Results for elemental crystals: density, density of states near the Fermi level and mean nearest-neighbour distance

For 6 elemental crystals, I calculated the density, density of states near the Fermi level and mean nearest-neighbour distance with revPBE in ABINIT 10.8.3, and the results are in the table below.

```
crystal,density (g/cm³),DOS within 0.2 eV of the Fermi level (states/eV per atom),mean nearest-neighbour distance (Å)
Si (Pm-3m),2.8,0.44,2.5405
Bi (Pm-3m),9.7,0.59,3.3001
Ba (bcc),3.4,1.32,4.4300
Ta (Pm-3n),15.9,0.92,2.7438
W (bcc),18.8,0.44,2.7644
Zr (hcp),6.4,1.07,3.2048
```

Crystals with a higher density of states near the Fermi level mostly have a larger mean nearest-neighbour distance as well, though not in every case. Against this, Ta has a higher density of states near the Fermi level than Bi (0.92 states/eV per atom against 0.59 states/eV per atom), while its mean nearest-neighbour distance is smaller: 2.7438 Å against 3.3001 Å.